## Band gap and formation energy of crystals that contain yttrium: calculated values

This exercise uses calculated data for 13 crystals that contain yttrium. The table gives band gap and formation energy, obtained with PBE in CP2K 2026.2. The mean atomic mass is not a calculated result. It follows directly from the chemical formula.

| crystal | band gap (eV) | formation energy (eV/atom) | mean atomic mass (u) |
|---|---|---|---|
| Y2VGaO7 (Cm) | 2.85 | −2.8535 | 37.32 |
| YScO3 (cubic perovskite) | 2.35 | −3.0754 | 36.37 |
| Y2O3 (P6/mmm) | 1.74 | −3.3500 | 45.16 |
| Ba3Y2S6 (I4/mmm) | 1.68 | −2.1157 | 71.11 |
| YSi2 (P6/mmm) | 0.00 | −0.5289 | 48.36 |
| YB2C2 (P4/mbm) | 0.00 | −0.4925 | 26.91 |
| YAl3 (Fm-3m) | 0.00 | −0.0832 | 42.46 |
| YNi5 (P6/mmm) | 0.00 | −0.3352 | 63.73 |
| YTiSO6 (P312) | 0.00 | −2.1426 | 29.43 |
| LuYIr6C4 (P6/mmm) | 0.00 | 0.1307 | 122.10 |
| YRu2Si2 (I4/mmm) | 0.00 | −0.8784 | 69.44 |
| LaYCuO4 (Aem2) | 0.00 | −2.5225 | 50.77 |
| YTe (NiAs type) | 0.00 | −1.3448 | 108.25 |

Compare any two crystals in the table. In most cases, the one with the higher formation energy has the smaller band gap. Y2VGaO7 and Y2O3 run against this tendency. Although Y2VGaO7 has the higher formation energy (−2.8535 eV/atom, compared with −3.3500 eV/atom for Y2O3), its band gap of 2.85 eV is larger than the 1.74 eV of Y2O3. Of the crystals in the table, 5 contain oxygen. Their average formation energy is −2.7888 eV/atom. For the remaining crystals the average is −0.7060 eV/atom.

Calculations of this kind do not tell us whether all of these crystals can be made. Some of them exist only on paper.